Reflectance at 589 nm, Debye temperature and refractive index at 193 nm of crystals with the cubic perovskite structure that contain oxygen

The table below lists the reflectance at 589 nm, Debye temperature and refractive index at 193 nm of 12 crystals with the cubic perovskite structure that contain oxygen, all calculated with r2SCAN in VASP 6.6.1.

| crystal | reflectance at 589 nm (%) | elastic Debye temperature (K) | refractive index at 193 nm |
|---|---|---|---|
| CaTiO3 | 18.47 | 797 | 1.867 |
| GdGaO3 | 14.76 | 560 | 2.505 |
| PbZrO3 | 20.00 | 447 | 2.567 |
| YAlO3 | 12.42 | 814 | 2.694 |
| TiGeO3 | 27.90 | 642 | 1.893 |
| NbPbO3 | 33.47 | 313 | 2.044 |
| LaGaO3 | 14.22 | 590 | 2.549 |
| SrGeO3 | 13.26 | 687 | 2.260 |
| SrSiO3 | 10.00 | 836 | 2.151 |
| BaSnO3 | 14.08 | 517 | 2.623 |
| HfPbO3 | 19.21 | 422 | 2.582 |
| MoPbO3 | 51.77 | 347 | 2.341 |

Sorting the table by Debye temperature shows the reflectance at 589 nm mostly falling, so crystals with a higher Debye temperature usually have a lower reflectance at 589 nm. The tendency does not hold for CaTiO3 and BaSnO3. Although the Debye temperature of CaTiO3 is higher (797 K against 517 K), its reflectance at 589 nm is higher than that of BaSnO3 (18.47 % against 14.08 %). The highest Debye temperature in the table belongs to SrSiO3 (836 K), and the lowest to NbPbO3 (313 K). Taken as a group, the 4 crystals that contain lead have a mean Debye temperature of 382 K, the others one of 680 K.